This table reports the longitudinal speed of sound, linear thermal expansion coefficient at 300 K and volume per atom of 10 crystals of space group P-4m2, calculated with PBEsol using Quantum ESPRESSO.

| crystal | longitudinal speed of sound (km/s) | linear thermal expansion at 300 K (×10⁻⁶/K) | volume per atom (Å³) |
|---|---|---|---|
| ScAlN2 | 8.6 | 3.3 | 12.269 |
| Cd2SeS | 3.9 | 3.9 | 26.477 |
| InBP2 | 6.3 | 4.1 | 17.504 |
| MgZnO2 | 6.6 | 4.5 | 11.849 |
| Mg2TeSe | 4.1 | 4.5 | 29.562 |
| In2SbAs | 3.7 | 5.2 | 31.304 |
| InBN2 | 7.6 | 5.4 | 9.874 |
| InBAs2 | 5.0 | 5.5 | 20.077 |
| Ga2SbAs | 4.4 | 6.4 | 25.567 |
| Zn2SeS | 4.9 | 7.1 | 20.695 |

The lowest longitudinal speed of sound is found for In2SbAs (3.7 km/s), the highest longitudinal speed of sound for ScAlN2 (8.6 km/s). There is a general tendency for the volume per atom to be smaller where the longitudinal speed of sound is higher. One deviation concerns ScAlN2 and MgZnO2, where the longitudinal speed of sound is higher for ScAlN2 (8.6 km/s, compared with 6.6 km/s for MgZnO2) but the volume per atom of ScAlN2 (12.269 Å³) is larger than that of MgZnO2 (11.849 Å³). Each step down the group in InBN2 7.6 km/s, InBP2 6.3 km/s, InBAs2 5.0 km/s is accompanied by a decrease in the longitudinal speed of sound. Splitting the table into the 3 crystals that contain selenium and the rest gives mean values of longitudinal speed of sound of 4.3 km/s and 6.0 km/s, respectively.